# Crystals that contain cobalt and their calculated density, mean nearest-neighbour distance and formation energy

We collect here the density, mean nearest-neighbour distance and formation energy of 10 crystals that contain cobalt. Each value was computed with PBEsol using VASP 6.6.1.

```
crystal      structure  density (g/cm³)  mean nearest-neighbour distance (Å)  formation energy (eV/atom)
FeCo2PtB4           Pm           10.289                               1.9687                      -0.331
Nb2Co3Ni      P6_3/mmc            9.512                               2.4738                      -0.201
MnCo           WC type            9.448                               2.4028                      -0.028
FeCo3Ni2          P3m1            9.267                               2.4381                       0.017
TiNbCo4           R-3m            8.728                               2.4349                      -0.278
TiCoGe2         Pmn2_1            7.527                               2.4364                      -0.361
La2CoSnO6       P4/mmm            7.449                               2.0810                      -2.363
CoNi3Si2Ge2         Pm            7.330                               2.2832                      -0.485
Co3Ru2Si10      I4/mmm            5.465                               2.3136                      -0.479
Ti2Co2NiSi4       P3m1            5.191                               2.3358                      -0.462
```

- Where the density is higher, the formation energy is usually higher as well.
- One exception concerns FeCo2PtB4 and FeCo3Ni2. Of the two, FeCo2PtB4 has the higher density, at 10.289 g/cm³ compared with 9.267 g/cm³. Its formation energy of -0.331 eV/atom is nevertheless lower than the 0.017 eV/atom found for FeCo3Ni2.
- The tendency also fails for La2CoSnO6 and Ti2Co2NiSi4. Of the two, La2CoSnO6 has the higher density, at 7.449 g/cm³, while Ti2Co2NiSi4 has 5.191 g/cm³. The formation energy of La2CoSnO6, at -2.363 eV/atom, is lower than that of Ti2Co2NiSi4, at -0.462 eV/atom.